## Calculated elastic constant C11 and Poisson's ratio of crystals of space group P3m1

For 10 crystals of space group P3m1, the elastic constant C11 and Poisson's ratio were computed with PET-OMat-S, using UPET 0.3.1. The results are given in the table.

| crystal | C11 (GPa) | Poisson's ratio |
|---|---|---|
| CuAgRu | 290.3 | 0.336 |
| MgCd3Te2Se2 | 58.5 | 0.342 |
| ZrHf2CN2 | 431.9 | 0.230 |
| V4MoAs4C | 241.3 | 0.250 |
| Ta3NbCo8 | 372.6 | 0.297 |
| TiTaNbN3 | 415.7 | 0.334 |
| Zr2TiMoN4 | 405.7 | 0.276 |
| Hg3TeS2 | 61.6 | 0.362 |
| Cd4TeSeS2 | 65.7 | 0.350 |
| Ti2MoCN2 | 451.9 | 0.291 |

- Looking at the Poisson's ratio column, the largest value is 0.362 for Hg3TeS2 and the smallest is 0.230 for ZrHf2CN2.
- The elastic constant C11 and the Poisson's ratio tend to move in opposite directions here: a higher elastic constant C11 usually comes with a lower Poisson's ratio.
- Compare TiTaNbN3 with V4MoAs4C. Although TiTaNbN3 has the higher elastic constant C11 (415.7 GPa versus 241.3 GPa), its Poisson's ratio of 0.334 is higher than the 0.250 of V4MoAs4C.